Results for crystals that contain barium: band gap and effective electron mass

For 12 crystals that contain barium, I calculated the band gap and effective electron mass with PBEsol, using VASP. The values are collected below. Before these calculations, the structures were relaxed with a different method, PBE. Unlike the other columns, the mean atomic mass is taken from the formula rather than from any calculation.

| crystal | structure | band gap (eV) | electron mass (mₑ) | mean atomic mass (u) |
|---|---|---|---|---|
| BaTiH2S2 | Pmm2 | 0.60 | 0.5 | 42 |
| BaSr3I4F4 | I4mm | 4.12 | 0.3 | 82 |
| Ba7CaSn8O24 | Pm-3m | 0.42 | 0.1 | 58 |
| BaPtF6 | R-3 | 2.53 | 2.6 | 56 |
| BaCaCl2F2 | R-3m | 3.16 | 1.0 | 48 |
| BaSrCl2F2 | R-3m | 3.82 | 1.1 | 56 |
| BaCaSn2O6 | P4/mmm | 0.82 | 0.2 | 51 |
| BaSrCa2Ti4O12 | I4/mmm | 1.73 | 0.6 | 34 |
| BaPdF4 | I4/mcm | 1.22 | 1.7 | 53 |
| BaTiH2Se2 | Pmm2 | 0.60 | 0.6 | 58 |
| Ba2SO5 | C2/m | 3.36 | 0.5 | 48 |
| BaSr2Hf3O9 | P-3m1 | 3.56 | 0.5 | 66 |

The effective electron mass ranges from 0.1 mₑ for Ba7CaSn8O24 to 2.6 mₑ for BaPtF6. I see no clear relation between the band gap and the effective electron mass in this table. For the 5 crystals that contain fluorine, the effective electron mass averages 1.3 mₑ. The remaining crystals average 0.4 mₑ.